Below are 10 point defects in crystals that contain ruthenium with their defect formation energy and density of states near the Fermi level. The values come from PBEsol calculations run in the unnamed code.

| crystal | crystal structure | defect | defect formation energy (eV) | DOS within 0.4 eV of the Fermi level (states/eV per atom) |
|---|---|---|---|---|
| NiRu | R-3m | Ni vacancy, cell of 31 atoms | 2.040 | 1.39 |
| ThRu2 | I4_1/amd | Th-on-Ru antisite, +1% biaxial strain in the (001) plane, cell of 24 atoms | 0.298 | 1.05 |
| Nb7Ru | I4/mmm | Nb vacancy (site 3 of 3), cell of 31 atoms | 3.520 | 0.94 |
| Ta4Ru3W | I4/mmm | W vacancy, cell of 31 atoms | 1.817 | 0.81 |
| AlRu | CsCl type | Ru-on-Al antisite, cell of 32 atoms | 1.212 | 0.81 |
| ThRu2Ge2 | I4/mmm | Ru-on-Th antisite, cell of 25 atoms | 5.138 | 0.54 |
| LaRu2As2 | I4/mmm | La vacancy, cell of 24 atoms | 3.616 | 0.47 |
| Al4Co2CuRu | I4/mmm | Cu-on-Ru antisite, cell of 32 atoms | 0.949 | 0.41 |
| RuSi | CsCl type | Si vacancy, cell of 31 atoms | 0.164 | 0.28 |
| Sr2ZrRuO6 | I4/m | Sr vacancy, cell of 29 atoms | 5.874 | 0.27 |

At one end of the defect formation energy column stands the Sr vacancy in Sr2ZrRuO6 with 5.874 eV. At the other end stands the Si vacancy in RuSi with 0.164 eV. Knowing the density of states near the Fermi level of a crystal here says little about its defect formation energy. All defects here are neutral, and their energies refer to exchange of atoms with the pure elements.